The values in this table are ionisation energy, band gap and electron affinity for 7 films that contain oxygen, calculated in VASP at the LDA level. The atomic positions and cell shapes were taken from a prior HSE06 relaxation.

```
crystal        crystal structure    film  ionisation energy (eV)  band gap (eV)  electron affinity (eV)
CaO2(010)                   C2/c   5.3 Å                    3.39           1.68                     1.7
CaSnO3(10-11)                R-3   4.5 Å                    4.90           2.43                     2.5
HfGeO4(101)               I4_1/a  13.2 Å                    6.51           3.43                     3.1
TeO2(100)               P4_12_12   9.7 Å                    6.01           2.88                     3.1
HfO2(100)                 P2_1/c  15.1 Å                    7.58           3.62                     4.0
ZnSiO3(11-20)                R-3   4.8 Å                    7.20           2.74                     4.5
SrW2O6(010)                 C2/m  13.2 Å                    6.30           1.39                     4.9
```

Crystals with a higher ionisation energy tend to have a larger electron affinity as well, though this is a tendency rather than a strict rule. HfO2(100) and SrW2O6(010) are a case where the trend breaks. Although HfO2(100) has the higher ionisation energy, at 7.58 eV versus 6.30 eV, its electron affinity is smaller, at 4.0 eV versus 4.9 eV. The largest electron affinity in the table belongs to SrW2O6(010) (4.9 eV), and the smallest to CaO2(010) (1.7 eV).